The table below lists the mean nearest-neighbour distance and work function of 6 films with (110) faces, all calculated with PBE+D3(BJ) in CP2K.

```
crystal        crystal structure                     film  mean nearest-neighbour distance (Å)  work function (eV)
Al(110)                      fcc                    9.9 Å                                2.782                4.08
Ga5Sb2P3(110)                  –  10 Å, Sb at the surface                                2.382                3.88
Ca(110)                      fcc                   17.4 Å                                3.857                2.59
LaAs(110)              rock salt                   10.9 Å                                3.010                3.30
CdSnS2(110)               P4/mmm                   11.1 Å                                2.680                4.16
CuTe(110)              rock salt                    9.5 Å                                2.662                4.47
```

The largest mean nearest-neighbour distance in the table belongs to Ca(110) (3.857 Å), the smallest to Ga5Sb2P3(110) (2.382 Å). As a rule, though not always, a crystal with a larger work function has a smaller mean nearest-neighbour distance. An exception is found in CdSnS2(110) and Ga5Sb2P3(110), where the crystal with the larger work function, CdSnS2(110) (4.16 eV against 3.88 eV), has the larger mean nearest-neighbour distance, 2.680 Å against 2.382 Å.